Computed Drude plasma energy and elastic constant C12 for crystals of space group P3m1 that contain silver

Below are the calculated Drude plasma energy and elastic constant C12 of 12 crystals of space group P3m1 that contain silver. All values come from PBEsol calculations in the unnamed code.

| crystal | Drude plasma energy (eV) | C12 (GPa) |
|---|---|---|
| TiCuAg | 4.8 | 98.9 |
| TiCuAg2 | 4.9 | 116.4 |
| In3NiAg | 5.3 | 75.2 |
| CuAg2Ru | 6.0 | 160.5 |
| Al3CuAg | 6.0 | 88.0 |
| AlCuAgIr | 6.2 | 123.3 |
| InAgAuPd | 6.2 | 108.2 |
| InAgAu2 | 6.6 | 99.4 |
| Al2CuAg | 6.8 | 86.2 |
| Cu2AgIr | 6.8 | 173.8 |
| In2CuAg | 8.1 | 64.2 |
| GaCuAg | 8.4 | 104.0 |

Among these crystals, the elastic constant C12 is highest for Cu2AgIr, at 173.8 GPa, and lowest for In2CuAg, at 64.2 GPa. The Drude plasma energy does not follow the elastic constant C12 in any clear way here. The 4 crystals that contain indium have a mean elastic constant C12 of 86.8 GPa. For the others, the mean is 118.9 GPa. Although the elastic constant C12 of TiCuAg (98.9 GPa) is close to that of InAgAu2 (99.4 GPa), their Drude plasma energy differs clearly: 4.8 eV against 6.6 eV.